# Computed formation energy, density and lattice parameter a of crystals of space group Fmm2 that contain phosphorus

The following formation energy, density and lattice parameter a of 12 crystals of space group Fmm2 that contain phosphorus were calculated with UPET 0.3.1 at the PET-OMAD-S level. The mean atomic mass needs no calculation of the crystal and is derived from the formula alone.

| crystal | mean atomic mass (u) | formation energy (eV/atom) | density (g/cm³) | a (Å) |
|---|---|---|---|---|
| Rb2Hf2Au2PN3 | 99 | -0.53 | 6.7 | 7.0021 |
| Cs2Zr2Au2PN3 | 92 | -0.55 | 5.8 | 7.1449 |
| Rb2Zr2Au2PN3 | 82 | -0.54 | 5.5 | 7.0980 |
| Ga2In2As3P | 78 | -0.25 | 5.3 | 8.2000 |
| Rb2Ti2Au2PN3 | 73 | -0.45 | 5.2 | 6.5278 |
| K2Zr2Au2PN3 | 73 | -0.55 | 5.1 | 7.0863 |
| Ga2In2AsP3 | 67 | -0.27 | 4.8 | 8.0393 |
| Cu5PdAs2P2 | 64 | 0.06 | 6.5 | 7.5199 |
| Na3As2PBr2 | 51 | -0.59 | 2.9 | 8.6010 |
| Al3InAs2P2 | 51 | -0.42 | 3.7 | 8.0081 |
| Al3GaAs2P2 | 45 | -0.46 | 3.5 | 7.8737 |
| Na3As2PCl2 | 40 | -0.66 | 2.8 | 9.1138 |

A higher density generally goes with a smaller lattice parameter a across these crystals. Compare Cu5PdAs2P2 with Rb2Ti2Au2PN3: the density is 6.5 g/cm³ against 5.2 g/cm³, while the lattice parameter a is 7.5199 Å against 6.5278 Å, so the lattice parameter a of Cu5PdAs2P2 is larger despite its higher density. Similar densities (5.3 g/cm³ for Ga2In2As3P, 5.2 g/cm³ for Rb2Ti2Au2PN3) come here with clearly different lattice parameters a, 8.2000 Å and 6.5278 Å.